**Crystals of space group P-4m2, calculated minimum optical phonon frequency, mean nearest-neighbour distance and maximum zone-centre phonon frequency without LO shift**

Below are the calculated minimum optical phonon frequency, mean nearest-neighbour distance and maximum zone-centre phonon frequency without LO shift of 6 crystals of space group P-4m2. All values were obtained with r2SCAN+D4 in VASP.

```
crystal  min. optical phonon at Γ (cm⁻¹)  mean nearest-neighbour distance (Å)  max. phonon at Γ, no LO shift (cm⁻¹)
Ga2AsP                             110.1                                 2.39                                 357.5
GaAlAs2                            100.3                                 2.45                                 378.3
GaAlSb2                             73.0                                 2.66                                 333.7
In2AsP                              63.4                                 2.58                                 301.5
GaInAs2                             57.7                                 2.51                                 257.9
GaInSb2                             41.8                                 2.71                                 205.7
```

At 2.71 Å, the mean nearest-neighbour distance of GaInSb2 is the largest in the set. That of Ga2AsP, 2.39 Å, is the smallest. Across the table, the minimum optical phonon frequency generally falls as the mean nearest-neighbour distance rises. The tendency does not hold for GaAlSb2 and GaInAs2. Although GaAlSb2 has the larger mean nearest-neighbour distance, 2.66 Å compared with 2.51 Å, its minimum optical phonon frequency of 73.0 cm⁻¹ is higher than the 57.7 cm⁻¹ of GaInAs2.